Point defects in crystals that contain tellurium and their change in volume per atom, distance to the site's neighbours and maximum gap near the Fermi level

The table below lists change in volume per atom, distance to the site's neighbours and maximum gap near the Fermi level for 7 point defects in crystals that contain tellurium, all calculated with PBE in GPAW 26.7.0.

```
crystal	crystal structure	defect	change in volume (%)	mean distance to neighbours (Å)	max. gap near the Fermi level (eV)
K2Te	antifluorite	I-doped, cell of 24 atoms	3.25	3.7575	1.9
ZnTe	zinc blende	12.5% Al	2.83	2.7263	0.9
Zn4TeSe3	P-43m	In-doped, cell of 32 atoms	2.44	2.7822	0.6
Ge2SnTe3	Cm	Bi-doped, cell of 24 atoms	-0.27	3.2086	0.4
Ge3TeSeS	Cm	Ag-doped, −1.5% biaxial strain in the (11-20) plane, cell of 24 atoms	-0.73	2.9134	0.5
Cd4TeSe2S	Pmm2	25% P	-1.84	2.5235	0.4
Zn4Te2SeS	Amm2	25% Cu	-3.42	2.4847	0.4
```

In most cases, a crystal whose change in volume per atom is larger also has a larger maximum gap near the Fermi level. Compared with Ag-doped Ge3TeSeS, Bi-doped Ge2SnTe3 has a larger change in volume per atom, -0.27 % against -0.73 %. Even so, its maximum gap near the Fermi level of 0.4 eV is smaller than that of Ag-doped Ge3TeSeS, 0.5 eV. A mean change in volume per atom of -2.00 % holds for the 3 crystals that contain sulfur. For the remaining crystals it is 2.06 %.